# Calculated electron affinity, minimum direct gap and ionisation energy of films with (11-20) faces

This table gives calculated values of electron affinity, minimum direct gap and ionisation energy for 13 films with (11-20) faces. The calculations were done with PBE0@PBE in GPAW 26.7.0. A separate method, PBE, was used to relax the crystal structures before these calculations were run.

| crystal | crystal structure | film | electron affinity (eV) | minimum direct gap (eV) | ionisation energy (eV) |
|---|---|---|---|---|---|
| TaGaC2(11-20) | R3m | 6.9 Å | 2.9 | 2.1 | 4.979 |
| Al2InSb3(11-20) | P3m1 | 6.7 Å | 4.2 | 1.6 | 5.478 |
| SiSnC2(11-20) | P6_3mc | 8.4 Å | 4.1 | 1.5 | 5.493 |
| Al2CS(11-20) | R3m | 8.6 Å | 3.4 | 2.3 | 5.536 |
| Si3Ge(11-20) | P3m1 | 7.8 Å, H-capped | 2.6 | 3.4 | 5.544 |
| AlAs(11-20) | wurtzite | 12.1 Å | 3.3 | 3.0 | 6.154 |
| LaLuO3(11-20) | P3m1 | 3.8 Å | 1.0 | 5.4 | 6.208 |
| Zn3TeSeS(11-20) | P3m1 | 8.2 Å | 3.2 | 3.3 | 6.504 |
| AlP(11-20) | wurtzite | 15.5 Å | 3.2 | 3.3 | 6.510 |
| Al2GaAsP2(11-20) | P3m1 | 3.9 Å | 3.1 | 3.6 | 6.555 |
| AlN(11-20) | wurtzite | 7.8 Å | 2.3 | 4.6 | 6.946 |
| AlH3(11-20) | R-3c | 6.7 Å | 3.5 | 4.4 | 7.570 |
| MgZnO2(11-20) | P3m1 | 8.2 Å | 3.1 | 4.6 | 7.610 |

Of the crystals in the table, Al2InSb3(11-20) has the largest electron affinity, at 4.2 eV, and LaLuO3(11-20) has the smallest, at 1.0 eV. The electron affinity and the minimum direct gap tend to move in opposite directions in this table, although not without exception. Compared with TaGaC2(11-20), AlH3(11-20) has the larger electron affinity (3.5 eV against 2.9 eV), yet its minimum direct gap of 4.4 eV is larger than the 2.1 eV of TaGaC2(11-20).